## A table of density and band gap for crystals of space group Pn-3m

What we had here were 6 crystals of space group Pn-3m, and for each of them we calculated the density and band gap with r2SCAN+rVV10, using VASP.

| crystal | density (g/cm³) | band gap (eV) |
|---|---|---|
| Hg2O | 10.1 | 0.000 |
| In2O | 6.5 | 0.000 |
| Ag2O | 7.3 | 0.242 |
| Cu2O | 6.2 | 0.780 |
| Li2O | 1.4 | 3.244 |
| SiC2N4 | 1.2 | 4.793 |

The highest density in the table belonged to Hg2O (10.1 g/cm³), and the lowest density belonged to SiC2N4 (1.2 g/cm³). There was a rough trend the other way round: a larger band gap tended to come with a lower density. Take Ag2O and In2O. Ag2O had a larger band gap (0.242 eV vs. 0.000 eV) but a higher density (7.3 g/cm³ vs. 6.5 g/cm³), which went against the trend.